## Crystals of four elements, refractive index at 589 nm, minimum direct gap, Young's modulus and Poisson's ratio

The table holds the refractive index at 589 nm, minimum direct gap, Young's modulus and Poisson's ratio of 9 crystals of four elements. All values are my own calculations with PBEsol, run in VASP.

```
crystal,refractive index at 589 nm,minimum direct gap (eV),Young's modulus (GPa),Poisson's ratio
TaAlPb2O6 (P4/mmm),2.861,1.4,276.68,0.258
ScAg2BiS4 (P2/m),4.862,1.2,52.61,0.388
Y2TaNbO8 (P2),2.374,3.8,189.02,0.303
Sc2TaNbO8 (P2),2.479,3.7,186.02,0.327
ZnCu2SiSe4 (I-42m),3.293,0.4,79.17,0.321
YScC3N6 (Cm),2.698,2.2,129.76,0.312
ZrWMoO8 (Cm),2.334,2.8,46.10,0.134
Rb2KNb3O9 (P3m1),2.605,2.5,103.97,0.348
AlGa2Ag3S6 (P31c),3.769,1.2,77.87,0.347
```

Crystals with a higher refractive index at 589 nm mostly have a smaller minimum direct gap, though not without exceptions. Compare ScAg2BiS4 with ZnCu2SiSe4: the first has the higher refractive index at 589 nm (4.862 against 3.293) and still the larger minimum direct gap (1.2 eV against 0.4 eV). ScAg2BiS4 has the highest refractive index at 589 nm in the table, 4.862, and ZrWMoO8 the lowest, 2.334.